# Table of density of states near the Fermi level, distance to the site's neighbours and change in volume per atom for point defects in crystals that contain phosphorus

The table lists the density of states near the Fermi level, distance to the site's neighbours and change in volume per atom of 7 point defects in crystals that contain phosphorus, calculated with PBEsol in VASP 6.6.1.

```
crystal   crystal structure                      defect  DOS within 0.4 eV of the Fermi level (states/eV per atom)  mean distance to neighbours (Å)  change in volume (%)
B8PN7                    Pm                    6.25% Si                                                      0.055                            1.722                 3.606
B3PN2                  P3m1                       25% O                                                      0.074                            1.801                -0.381
B7PN6                 I-4m2                    14.3% Ge                                                      0.226                            2.052                12.482
GaInSbP                P3m1                    11.1% Si                                                      0.166                            2.489                -0.491
TaNbP2                P-6m2  Ti-doped, cell of 36 atoms                                                      0.295                            2.505                -0.079
ZnAuP3                 C2/m                      25% Al                                                      0.267                            2.634                -0.213
BaFe2AsP               I4mm  Cs-doped, cell of 25 atoms                                                      0.771                            3.641                 1.935
```

On the whole, the density of states near the Fermi level and the distance to the site's neighbours rise together: where the density of states near the Fermi level is higher, the distance to the site's neighbours is mostly larger too. An exception can be seen in B7PN6 with 14.3% Ge and GaInSbP with 11.1% Si. With a density of states near the Fermi level of 0.226 states/eV per atom against 0.166 states/eV per atom, B7PN6 with 14.3% Ge has the higher density of states near the Fermi level, and still its distance to the site's neighbours is smaller: 2.052 Å against 2.489 Å for GaInSbP with 11.1% Si. With 0.771 states/eV per atom, the density of states near the Fermi level of Cs-doped BaFe2AsP is the highest in the table. The density of states near the Fermi level of B8PN7 with 6.25% Si, 0.055 states/eV per atom, is the lowest.